## Crystals of three elements: shear modulus, density and transverse speed of sound

Below you will find 13 crystals of three elements, each with its shear modulus, density and transverse speed of sound. These numbers were calculated, not measured: the method is EAM, and the program is LAMMPS 22 Jul 2025.

| crystal | structure | shear modulus (GPa) | density (g/cm³) | transverse speed of sound (km/s) |
|---|---|---|---|---|
| AgAu2Pt | P2/m | 33 | 17.80 | 1.4 |
| CoNiPt | P2/m | 54 | 14.38 | 1.9 |
| Ni2PdPt | Pmmm | 56 | 13.62 | 2.0 |
| Fe2PdPt | Pmm2 | 40 | 13.30 | 1.7 |
| Cu2AgPt | P2 | 45 | 13.08 | 1.9 |
| Ni2AgAu | P2/m | 37 | 12.19 | 1.7 |
| Ta2Co9Mo | R3m | 56 | 11.21 | 2.2 |
| Fe3Ni4Pt | P4/mmm | 56 | 10.98 | 2.3 |
| FeCoPd2 | P2/m | 58 | 10.27 | 2.4 |
| AlPtMo6 | P-4m2 | 103 | 10.20 | 3.2 |
| Fe2Ni3Pd3 | Pm | 42 | 9.89 | 2.1 |
| CoNiCu2 | P3m1 | 60 | 8.82 | 2.6 |
| FeCo2Ni | I-4m2 | 57 | 8.62 | 2.6 |

The transverse speed of sound and the density tend to move in opposite directions: where the transverse speed of sound is higher, the density is mostly lower. Ni2PdPt and Ni2AgAu go against this. With 2.0 km/s, Ni2PdPt has the higher transverse speed of sound (for Ni2AgAu it is 1.7 km/s), but the density of Ni2PdPt, 13.62 g/cm³, is higher than that of Ni2AgAu, 12.19 g/cm³.